Calculations with PBE+D3(BJ) in CP2K 2026.2 provided the lattice parameter a, band gap and formation energy of the 6 crystals with the zinc-blende structure listed here.

\begin{tabular}{lrrr}
\hline
crystal & a (Å) & band gap (eV) & formation energy (eV/atom) \\
\hline
AlN & 4.365 & 3.32 & -1.529 \\
GaN & 4.537 & 1.57 & -0.587 \\
HgTe & 6.579 & 0.00 & -0.201 \\
NaSb & 6.852 & 0.00 & 0.696 \\
CaSi & 6.731 & 0.00 & 0.877 \\
BN & 3.610 & 4.50 & -1.340 \\
\hline
\end{tabular}

Of the crystals listed, NaSb has the largest lattice parameter a (6.852 Å) and BN the smallest (3.610 Å). The band gap and the lattice parameter a tend to run in opposite directions: a larger band gap usually comes with a smaller lattice parameter a. The lattice parameter a increases steadily down the group in the series BN 3.610 Å, AlN 4.365 Å, GaN 4.537 Å.